Survey of elastic constant C13, shear modulus and transverse speed of sound in crystals that contain scandium

Listed below are 10 crystals that contain scandium with their elastic constant C13, shear modulus and transverse speed of sound. All values were computed with PET-OMat-S using UPET.

| crystal | C13 (GPa) | shear modulus (GPa) | transverse speed of sound (km/s) |
|---|---|---|---|
| ScTlSe2 (R-3m) | 27.8 | 24.05 | 1.94 |
| ScAlAu (P6_3mc) | 65.1 | 45.37 | 2.38 |
| ScIn2N3 (P3m1) | 87.4 | 52.40 | 3.05 |
| Sc2GaFe3 (P6_3/mmc) | 48.0 | 57.04 | 3.05 |
| Sc2SeS (R-3m) | 63.8 | 42.94 | 3.14 |
| ScZnSi (P-6m2) | 69.4 | 44.82 | 3.15 |
| ScTi2N (P6_3/mmc) | 49.3 | 49.64 | 3.43 |
| ScS (NiAs type) | 88.1 | 48.06 | 3.70 |
| ScInB2O6 (R-3) | 97.6 | 72.54 | 4.08 |
| YSc2InN4 (I-4m2) | 104.8 | 112.40 | 4.45 |

A higher elastic constant C13 generally goes with a higher transverse speed of sound. An exception is ScIn2N3. With a higher elastic constant C13 than ScTi2N (87.4 GPa and 49.3 GPa), it has the lower transverse speed of sound (3.05 km/s and 3.43 km/s). The 3 crystals that contain indium have a mean elastic constant C13 of 96.6 GPa, against 58.8 GPa for the others.